Listed here are 9 point defects in crystals that contain sulfur with their maximum atomic spin moment, distance to the site's neighbours and change in volume per atom. I obtained every value from r2SCAN+D3(BJ) calculations run in the unnamed plane-wave code.

| crystal | crystal structure | defect | max. spin moment of an atom (μB) | mean distance to neighbours (Å) | change in volume (%) |
|---|---|---|---|---|---|
| SnS2 | Fd-3m | Ir-doped, cell of 24 atoms | 0.4 | 2.3732 | −1.239 |
| WS2 | P6_3/mmc | Mn-doped, cell of 24 atoms | 1.8 | 2.3211 | −0.603 |
| Ga4Te3S | Cm | Fe-doped, cell of 32 atoms | 3.5 | 2.5498 | −0.339 |
| WMo3Se3S5 | Pm | Fe-doped, cell of 24 atoms | 2.4 | 2.3768 | −0.273 |
| Hg3Bi2S2Cl8 | C2/m | 16.7% Pb | 0.2 | 2.8268 | −0.049 |
| SiS2 | Ibam | V-doped, cell of 36 atoms | 1.0 | 2.2093 | 0.082 |
| Bi2S2O | P4/nmm | 5% P | 0.5 | 2.5644 | 0.301 |
| ZnS | wurtzite | V-doped, cell of 48 atoms | 2.4 | 2.3842 | 0.450 |
| Cu2ZnSnS4 | I-42m | Ru-doped, cell of 32 atoms | 1.8 | 2.3536 | 1.008 |

The change in volume per atom ranges from −1.239 % for Ir-doped SnS2 to 1.008 % for Ru-doped Cu2ZnSnS4. There is no evident tendency linking change in volume per atom and distance to the site's neighbours among these entries.